I calculated band gap and mean nearest-neighbour distance for 11 crystals of space group R3 with PBEsol, using VASP. The results are collected in the table below.

\begin{tabular}{lrr}
\hline
crystal & band gap (eV) & mean nearest-neighbour distance (Å) \\
\hline
Co3PdPt3 & 0.00 & 2.5861 \\
Al2RuBiO6 & 0.00 & 1.9368 \\
TiMnCo2O6 & 0.00 & 1.8884 \\
Co3MoSi3Ge & 0.00 & 2.3250 \\
Zn2Ge2N3Cl3 & 1.29 & 2.0674 \\
Co3PdSi3Ge & 0.00 & 2.3428 \\
Zn3Al2S6 & 2.59 & 2.2628 \\
TiRu2BiO6 & 0.00 & 2.0079 \\
Co3IrSi3Ge & 0.00 & 2.3445 \\
Sc2NiBiO6 & 0.00 & 2.0266 \\
InFe3O6 & 0.42 & 1.9383 \\
\hline
\end{tabular}

I find the largest mean nearest-neighbour distance for Co3PdPt3 (2.5861 Å) and the smallest for TiMnCo2O6 (1.8884 Å). No clear connection between the band gap and the mean nearest-neighbour distance shows up in these results.